The following values of the minimum optical phonon frequency, volume per atom and Young's modulus refer to 16 crystals that contain silicon and were obtained from MACE-MPA-0+D3(BJ) calculations performed with MACE.

```json
[
  {"crystal": "SiGeO4 (Cmmm)", "min. optical phonon at Γ (cm⁻¹)": 187, "volume per atom (Å³)": 8.724, "Young's modulus (GPa)": 420.71},
  {"crystal": "SiGe2SnO8 (Cmm2)", "min. optical phonon at Γ (cm⁻¹)": 148, "volume per atom (Å³)": 9.787, "Young's modulus (GPa)": 333.48},
  {"crystal": "NbAlSi2O8 (I-4m2)", "min. optical phonon at Γ (cm⁻¹)": 54, "volume per atom (Å³)": 9.919, "Young's modulus (GPa)": 94.89},
  {"crystal": "TiCd2SiO6 (Fm-3m)", "min. optical phonon at Γ (cm⁻¹)": -240, "volume per atom (Å³)": 10.275, "Young's modulus (GPa)": 254.40},
  {"crystal": "SiGeSn2O8 (Cmmm)", "min. optical phonon at Γ (cm⁻¹)": 126, "volume per atom (Å³)": 10.475, "Young's modulus (GPa)": 303.59},
  {"crystal": "Mg4HfSiO8 (F-43m)", "min. optical phonon at Γ (cm⁻¹)": 145, "volume per atom (Å³)": 10.567, "Young's modulus (GPa)": 187.77},
  {"crystal": "Al2SiGeO7 (Cm)", "min. optical phonon at Γ (cm⁻¹)": 22, "volume per atom (Å³)": 10.591, "Young's modulus (GPa)": 203.85},
  {"crystal": "MgSiO3 (R-3c)", "min. optical phonon at Γ (cm⁻¹)": 133, "volume per atom (Å³)": 10.591, "Young's modulus (GPa)": 146.21},
  {"crystal": "Si4BiSb3O14 (R-3m)", "min. optical phonon at Γ (cm⁻¹)": -195, "volume per atom (Å³)": 10.736, "Young's modulus (GPa)": 226.09},
  {"crystal": "SiTeO4 (Cmmm)", "min. optical phonon at Γ (cm⁻¹)": 35, "volume per atom (Å³)": 10.986, "Young's modulus (GPa)": 204.66},
  {"crystal": "Sr2SiO4 (I4/mmm)", "min. optical phonon at Γ (cm⁻¹)": 146, "volume per atom (Å³)": 12.073, "Young's modulus (GPa)": 215.47},
  {"crystal": "Hf2SiSnO8 (I-4m2)", "min. optical phonon at Γ (cm⁻¹)": 58, "volume per atom (Å³)": 12.108, "Young's modulus (GPa)": 158.54},
  {"crystal": "Y2SiGeO7 (Cm)", "min. optical phonon at Γ (cm⁻¹)": 96, "volume per atom (Å³)": 13.731, "Young's modulus (GPa)": 131.61},
  {"crystal": "Si3Pb3N8 (P-6)", "min. optical phonon at Γ (cm⁻¹)": -127, "volume per atom (Å³)": 13.751, "Young's modulus (GPa)": 84.35},
  {"crystal": "TiSiO4 (F-43m)", "min. optical phonon at Γ (cm⁻¹)": -76, "volume per atom (Å³)": 20.717, "Young's modulus (GPa)": 72.10},
  {"crystal": "SiSn4Se10 (P-3m1)", "min. optical phonon at Γ (cm⁻¹)": 11, "volume per atom (Å³)": 24.796, "Young's modulus (GPa)": 41.37}
]
```

At the upper end of the Young's modulus values stands SiGeO4, with 420.71 GPa. At the lower end stands SiSn4Se10, with 41.37 GPa. Taken as a whole, the data suggest that a larger volume per atom is usually accompanied by a lower Young's modulus.

An exception is Sr2SiO4 compared with NbAlSi2O8: its volume per atom is larger, 12.073 Å³ against 9.919 Å³, yet its Young's modulus, 215.47 GPa, is higher than the 94.89 GPa of NbAlSi2O8. With almost equal volume per atom, namely 10.475 Å³ for SiGeSn2O8 and 10.591 Å³ for MgSiO3, the two crystals nevertheless show a clear difference in Young's modulus: 303.59 GPa and 146.21 GPa. A mean Young's modulus of 278.65 GPa is found for the 5 entries that contain germanium, compared with 153.26 GPa for the rest of the table. In the table below, a negative frequency denotes an imaginary mode. Its presence indicates that the structure is not stable in this form. It should be kept in mind that calculations of this type say nothing about whether all of these crystals can be made. Some exist only on paper.